### Band gap, mean nearest-neighbour distance and effective hole mass across crystals that contain cadmium

Here are 7 crystals that contain cadmium. We calculated their band gap, mean nearest-neighbour distance and effective hole mass with LDA, using VASP.

| crystal | structure | band gap (eV) | mean nearest-neighbour distance (Å) | hole mass (mₑ) |
|---|---|---|---|---|
| Cd2TeSe | P-4m2 | 0.356 | 2.6656 | 0.11 |
| ZnCd3Se4 | Cm | 0.507 | 2.5128 | 0.15 |
| Zn3Cd2Te4Se | Imm2 | 0.743 | 2.6121 | 0.16 |
| CdPbTeSe | P3m1 | 0.403 | 2.7655 | 0.35 |
| MgZnCd4S6 | Pm | 1.355 | 2.4126 | 0.37 |
| TiCdN2 | I-42d | 1.704 | 1.9883 | 0.88 |
| Cd4PbSe5 | Imm2 | 1.209 | 2.6357 | 2.58 |

Which crystal has the largest band gap? That's TiCdN2, at 1.704 eV. The smallest belongs to Cd2TeSe, at 0.356 eV. Now compare the band gap with the mean nearest-neighbour distance. A larger band gap mostly comes with a smaller mean nearest-neighbour distance. Here's an exception. The band gap of Cd4PbSe5, 1.209 eV, is larger than the 0.507 eV of ZnCd3Se4. Even so, the mean nearest-neighbour distance of Cd4PbSe5 is larger: 2.6357 Å, where ZnCd3Se4 has 2.5128 Å. One thing to keep in mind. These calculations do not tell us whether every one of these crystals can be made. Some exist only on paper.